For 12 crystals that contain nitrogen, volume per atom and density were calculated with UPET 0.3.1 at the PET-OMat-S level, and the results are collected below. The column of mean atomic masses follows from each formula and needs no calculation.

```
crystal     structure  volume per atom (Å³)  mean atomic mass (u)  density (g/cm³)
Zr2Hf3N5         Immm                  11.8                  78.8           11.043
Ti2SiN           R-3m                  12.6                  34.5            4.523
In4AsP2N          R3m                  24.5                  76.3            5.175
Nb2MoN3        I4/mmm                  10.9                  54.0            8.241
Ga2PN              Cm                  15.9                  46.1            4.813
Al2GaIn3N6       C2/m                  10.9                  46.0            6.981
Sr2NbGaN4        P4mm                  15.5                  49.2            5.271
Al2InN3         P-3m1                   9.9                  35.1            5.878
ZrWN2             P-6                  11.9                  75.8           10.580
Mg3Al2N4         C2/c                  11.1                  20.3            3.050
HfNb2N3        P4/mmm                  11.3                  67.7            9.951
Ni3NCl3         Pm-3m                  13.8                  42.3            5.089
```

For density, the range runs from 3.050 g/cm³ for Mg3Al2N4 up to 11.043 g/cm³ for Zr2Hf3N5. With some exceptions, the crystals whose density is higher also show a higher mean atomic mass. Against this trend, Nb2MoN3 has a higher density than In4AsP2N (8.241 g/cm³ and 5.175 g/cm³), but its mean atomic mass of 54.0 u is lower than the 76.3 u of In4AsP2N. Volume per atom decides the comparison here: 24.5 Å³ for In4AsP2N against 10.9 Å³ for Nb2MoN3. Density is mean atomic mass divided by this volume, so In4AsP2N ends up less dense even though its atoms are heavier. For In4AsP2N and Sr2NbGaN4, the density is about the same (5.175 g/cm³, 5.271 g/cm³), while the mean atomic mass differs clearly (76.3 u, 49.2 u).